Films with (11-20) faces: calculated minimum direct gap and electron affinity

We calculated the minimum direct gap and electron affinity of 17 films with (11-20) faces with HSE06 in VASP, and the table collects the results. A relaxation with PBE preceded these calculations and fixed the structures.

| crystal | crystal structure | film | minimum direct gap (eV) | electron affinity (eV) |
|---|---|---|---|---|
| Al2GaSb3(11-20) | P3m1 | 6.6 Å | 0.9 | 4.62 |
| ZnCdO2(11-20) | R3m | 6.9 Å | 2.2 | 4.53 |
| Al4AsP3(11-20) | R3m | 9.8 Å | 1.9 | 4.43 |
| GaIn2SbP2(11-20) | P3m1 | 6.4 Å | 1.1 | 4.34 |
| Mg2Sn2BiAs3(11-20) | – | 9 Å, Bi at the surface | 0.8 | 4.28 |
| In3SbP2(11-20) | P3m1 | 6.6 Å | 1.2 | 4.25 |
| LiInTe2(11-20) | P3m1 | 9.2 Å | 1.8 | 4.20 |
| SnPbTeS(11-20) | R3m | 6.6 Å | 1.1 | 3.91 |
| Cd3TeSeS(11-20) | P3m1 | 6.6 Å | 2.3 | 3.81 |
| AlGa2N3(11-20) | P3m1 | 8.0 Å | 2.9 | 3.57 |
| AlAs(11-20) | wurtzite | 8.1 Å | 2.4 | 3.55 |
| ScAgS2(11-20) | R3m | 7.5 Å | 2.9 | 3.50 |
| B2PN(11-20) | P3m1 | 8.7 Å | 1.8 | 3.43 |
| MgPbTeSe(11-20) | R3m | 8.5 Å | 2.4 | 3.33 |
| Pb2SeS(11-20) | R-3m | 8.6 Å | 2.0 | 3.23 |
| PbAs2O6(11-20) | P-31m | 5.0 Å | 5.0 | 3.09 |
| SnC(11-20) | wurtzite | 3.6 Å, H-capped | 4.9 | 1.41 |

Among these crystals, SnC(11-20) has the smallest electron affinity, 1.41 eV, while that of Al2GaSb3(11-20) is largest, 4.62 eV. A larger minimum direct gap tends to go with a smaller electron affinity in this table. For ZnCdO2(11-20) and SnPbTeS(11-20), the minimum direct gap is 2.2 eV and 1.1 eV, and the electron affinity is 4.53 eV and 3.91 eV. Here the crystal with the larger minimum direct gap has the larger electron affinity, against the tendency. The 3 crystals that contain antimony have a mean electron affinity of 4.40 eV, the others one of 3.59 eV.